### Electron affinity and band gap of films with (11-20) faces

Below you'll find electron affinity and band gap for 7 films with (11-20) faces. These are calculated values. I used CP2K with PBE+D4. Before these runs, the structures were relaxed with a different method, LDA.

```
crystal          crystal structure                    film  electron affinity (eV)  band gap (eV)
AlGaBiAs(11-20)                R3m                  12.6 Å                    3.99           0.37
InN(11-20)                wurtzite                   7.0 Å                    4.75           0.56
GaSb(11-20)                      –  8 Å, Sb at the surface                    3.73           0.96
Ga2SbAs(11-20)                   –  8 Å, As at the surface                    3.64           1.24
Ga2SbP(11-20)                    –   8 Å, P at the surface                    3.87           1.36
Al2AsP(11-20)                 P3m1                   3.9 Å                    3.78           2.12
Na2BrCl(11-20)                R-3m                  15.9 Å                    1.95           4.08
```

Na2BrCl(11-20) has the smallest electron affinity here, 1.95 eV. At the other end is InN(11-20), with 4.75 eV. If you sort by band gap, the electron affinity mostly drops as you go. A larger band gap tends to mean a smaller electron affinity. Ga2SbP(11-20) and GaSb(11-20) go against this. Ga2SbP(11-20) has the larger band gap of the two (1.36 eV against 0.96 eV), but its electron affinity is larger: 3.87 eV against 3.73 eV.